# Point defects in crystals that contain zirconium: defect formation energy and outward shift of the neighbours

Given below are defect formation energy and outward shift of the neighbours of 12 point defects in crystals that contain zirconium, as calculated with SevenNet-0+D3(BJ) using SevenNet.

```
crystal,crystal structure,defect,defect formation energy (eV),mean outward shift of neighbours (Å)
Zr2SeS3,P3m1,"S vacancy (site 2 of 3), cell of 23 atoms",3.0,0.12
Zr3HfO8,I-42m,"O vacancy (next to 1 Hf and 1 Zr), cell of 23 atoms",6.3,0.05
ZrHfSe4,P-3m1,"Zr vacancy, cell of 35 atoms",6.5,-0.26
ZrHf3S8,P-3m1,"S vacancy (site 1 of 4), cell of 35 atoms",3.3,0.21
Li2ZrF6,P-31m,"Li vacancy, cell of 26 atoms",6.4,0.09
ZrAg3Bi3S8,R-3m,"Ag-on-S antisite (5-fold site), cell of 30 atoms",2.0,-0.04
ZrHfGe2O8,I-4,"O vacancy (site 1 of 2), cell of 23 atoms",4.2,-0.39
Zr2Sn2Se3S5,Cm,"S vacancy (site 3 of 3), cell of 23 atoms",1.6,0.12
ZrS2,CdI2 type,"S vacancy, cell of 26 atoms",2.6,0.25
Zr2HfSe6,P-3m1,"Zr vacancy, cell of 35 atoms",6.3,-0.15
ZrSe2,CdI2 type,"Se vacancy, cell of 23 atoms",0.6,0.28
Zr2SiGeO8,I-4,"O vacancy (next to 1 Si), cell of 23 atoms",6.4,-0.19
```

The highest defect formation energy is found for the Zr vacancy in ZrHfSe4 (6.5 eV), the lowest for the Se vacancy in ZrSe2 (0.6 eV). A tendency is seen: as the defect formation energy rises, the outward shift of the neighbours mostly falls. The trend is not followed by the Li vacancy in Li2ZrF6 and the O vacancy in ZrHfGe2O8. The defect formation energy of the Li vacancy in Li2ZrF6 is higher (6.4 eV, against 4.2 eV for the O vacancy in ZrHfGe2O8), while the outward shift of the neighbours of the Li vacancy in Li2ZrF6, at 0.09 Å, is larger than the -0.39 Å of the O vacancy in ZrHfGe2O8. Another exception is given by the S vacancy in ZrHf3S8 and the Ag-on-S antisite in ZrAg3Bi3S8. The defect formation energy of the S vacancy in ZrHf3S8 is higher, at 3.3 eV against 2.0 eV, but its outward shift of the neighbours of 0.21 Å is larger than that of the Ag-on-S antisite in ZrAg3Bi3S8, which is -0.04 Å.